Maximum atomic spin moment and density of states near the Fermi level in films that contain palladium

The table lists maximum atomic spin moment and density of states near the Fermi level for 9 films that contain palladium. All values were calculated with r2SCAN in VASP. Before these calculations, the crystal structures had been relaxed with another method, PBE.

| crystal | crystal structure | film | max. spin moment of an atom (μB) | DOS within 0.2 eV of the Fermi level (states/eV per atom) |
|---|---|---|---|---|
| Ni3Au3Pd2(111) | – | 8 Å, Au at the surface | 0.85 | 0.82 |
| Ni3Pd(111) | – | 8 Å, Ni at the surface | 0.91 | 0.98 |
| Ni2Pd(10-10) | CdI2 type | 11.4 Å | 0.93 | 0.95 |
| Ni3Pd2(100) | C2/m | 7.4 Å | 1.09 | 1.01 |
| Co2Pd(11-20) | CdI2 type | 6.6 Å | 2.12 | 0.83 |
| CoNiPd(11-20) | P3m1 | 6.6 Å | 2.16 | 0.77 |
| CoNi3Pd2(010) | Amm2 | 5.6 Å | 2.20 | 1.14 |
| Pd5Ru(10-10) | – | 14 Å, Ru at the surface | 2.47 | 1.12 |
| FePd(11-20) | R-3m | 6.8 Å | 3.28 | 0.80 |

CoNi3Pd2(010) has the highest density of states near the Fermi level in the table, at 1.14 states/eV per atom. CoNiPd(11-20) has the lowest density of states near the Fermi level, at 0.77 states/eV per atom. No clear link between maximum atomic spin moment and density of states near the Fermi level appears here.